Crystals that contain selenium, computed band gap, density and volume per atom

For 7 crystals that contain selenium, band gap, density and volume per atom were calculated with PBEsol, using the unnamed plane-wave code. The results are tabulated below. The mass column is derived from the formula alone.

```
crystal     structure  band gap (eV)  mean atomic mass (u)  density (g/cm³)  volume per atom (Å³)
Cd4HgTe4Se        R3m          0.000                123.96              6.2                32.976
SnSe         P4_2/mmc          0.000                 98.84              5.6                29.188
CdSe         P4_2/mnm          0.657                 95.69              5.4                29.623
In4TeSeC2         R3m          0.000                 86.23              6.2                23.191
Ga2Se3         I4_1md          1.729                 75.27              4.5                27.536
GaSe           I4/mcm          0.000                 74.35              5.6                22.231
Si3GeP4SeO         P1          0.701                 37.58              3.2                19.667
```

Cd4HgTe4Se has the largest volume per atom, 32.976 Å³. Si3GeP4SeO has the smallest, 19.667 Å³. In most pairs of crystals, the one with the larger volume per atom also has the higher mean atomic mass. CdSe and SnSe go against this tendency. CdSe has the larger volume per atom (29.623 Å³ against 29.188 Å³), yet its mean atomic mass is lower: 95.69 u against 98.84 u.

Band gaps calculated with PBEsol usually fall short of measured band gaps.